# Computed effective electron mass and band gap of crystals that contain iodine

For 8 crystals that contain iodine, the effective electron mass and band gap were computed at the LDA level with VASP. The values are given in the table. The calculations were carried out on structures relaxed with PBE. The mean atomic mass was not a result of the calculations but followed from the chemical formula.

| crystal | structure | electron mass (mₑ) | band gap (eV) | mean atomic mass (u) |
|---|---|---|---|---|
| RbGeI3 | P2_1/m | 0.560 | 2.20 | 107.8 |
| NaGeI3 | P2_1/m | 0.434 | 2.18 | 95.3 |
| Cs2SnI3Cl3 | Fmm2 | 0.390 | 0.69 | 96.8 |
| TlPbI3 | Cmcm | 0.350 | 1.97 | 158.5 |
| Cs2SnI3BrCl2 | Cm | 0.347 | 0.59 | 101.8 |
| TlGeI3 | P2_1/m | 0.335 | 1.83 | 131.5 |
| Cs2SnI3Br3 | Fmm2 | 0.308 | 0.42 | 111.7 |
| LiGaAsI | R3m | 0.062 | 0.56 | 69.6 |

The calculations placed RbGeI3 at the top of the range in effective electron mass, with 0.560 mₑ, and LiGaAsI at the bottom, with 0.062 mₑ. The data showed a general tendency for the band gap to be larger where the effective electron mass was larger. One deviation concerned Cs2SnI3Cl3 and TlPbI3. Although Cs2SnI3Cl3 had the larger effective electron mass, with 0.390 mₑ against 0.350 mₑ, its band gap (0.69 eV) was smaller than that of TlPbI3 (1.97 eV). A close match in effective electron mass between TlPbI3 (0.350 mₑ) and Cs2SnI3BrCl2 (0.347 mₑ) was not reflected in the band gap, which was 1.97 eV and 0.59 eV, respectively. The 3 crystals that contain germanium had a mean effective electron mass of 0.443 mₑ, compared with 0.291 mₑ for the others.